Computed values: maximum gap near the Fermi level and distance to the site's neighbours of point defects in crystals that contain vanadium

The table lists 11 point defects in crystals that contain vanadium with their maximum gap near the Fermi level and distance to the site's neighbours. All values were calculated with PBE in VASP.

\begin{tabular}{lrrrr}
\hline
crystal & crystal structure & defect & max. gap near the Fermi level (eV) & mean distance to neighbours (Å) \\
\hline
TiVO3 & R3c & Sn-doped, cell of 40 atoms & 0.23 & 2.10 \\
KVCu2Se4 & Ama2 & 12.5\% Co & 0.39 & 2.35 \\
VCoSi & half-Heusler & Ga-doped, cell of 24 atoms & 0.50 & 2.40 \\
NbVO5 & Cc & 10\% N & 0.87 & 1.98 \\
Ta3VO10 & Pm & 5\% Cl & 1.41 & 2.58 \\
VInO4 & Cmcm & 25\% Sn & 2.43 & 2.19 \\
V2Zn3O8 & Cmce & Li-doped, cell of 26 atoms & 2.79 & 2.18 \\
GdVO4 & I4\_1/amd & 16.7\% Ge & 2.89 & 1.77 \\
LaVO4 & I4\_1/amd & Sn-doped, cell of 36 atoms & 3.01 & 1.96 \\
VAlO4 & P6\_3mc & Zn-doped, cell of 36 atoms & 3.23 & 1.93 \\
KSrVO4 & Pnma & Pb-doped, cell of 28 atoms & 3.60 & 2.66 \\
\hline
\end{tabular}

The distance to the site's neighbours ranges from 1.77 Å for GdVO4 with 16.7% Ge to 2.66 Å for Pb-doped KSrVO4. These crystals show no clear relation between maximum gap near the Fermi level and distance to the site's neighbours.